Films that contain tellurium: mean nearest-neighbour distance, electron affinity and band gap

The table lists mean nearest-neighbour distance, electron affinity and band gap for 13 films that contain tellurium. All values were calculated with PBE in VASP 6.6.1.

```
crystal,crystal structure,film,mean nearest-neighbour distance (Å),electron affinity (eV),band gap (eV)
TeO2(010),P2_12_12_1,5.1 Å,1.8697,2.795,3.07
MgZnCd2Te4(010),Cm,4.6 Å,2.6934,3.331,2.21
ZnCd3Te2Se2(010),Cm,4.4 Å,2.5695,3.594,1.99
Mg2BeCd2Te5(11-20),R3m,6.8 Å,2.6810,3.620,1.87
GaAuTeS(11-20),R3m,4.3 Å,2.3946,3.710,1.83
MgCdTe2(11-20),P3m1,11.4 Å,2.7928,3.740,1.84
MgPb2Te2Se(110),I4mm,9.4 Å,2.9171,3.775,0.74
GeSn2Te2Se(010),P2_1/m,6.5 Å,2.7470,4.042,0.60
HgCdTe2(11-20),–,"7 Å, Te at the surface",2.8200,4.109,0.99
Zn2TeSe(110),–,"9 Å, Se at the surface",2.5120,4.111,1.32
Pd2TeSe3(100),P2_1,12.1 Å,2.4472,4.284,0.51
HgTe(10-10),P3_221,15.1 Å,2.7448,4.310,0.84
ScCuTe2(11-20),P3m1,6.3 Å,2.6557,4.382,0.50
```

TeO2(010) has the largest band gap in the table, at 3.07 eV. ScCuTe2(11-20) has the smallest band gap, at 0.50 eV. Look at electron affinity and band gap side by side. A larger electron affinity usually comes with a smaller band gap. Zn2TeSe(110) goes against this. Its electron affinity is larger than that of MgPb2Te2Se(110), 4.111 eV against 3.775 eV. Yet its band gap is larger: 1.32 eV against 0.74 eV. By electron affinity, MgCdTe2(11-20) and MgPb2Te2Se(110) are almost equal (3.740 eV and 3.775 eV). By band gap, they are not: 1.84 eV against 0.74 eV.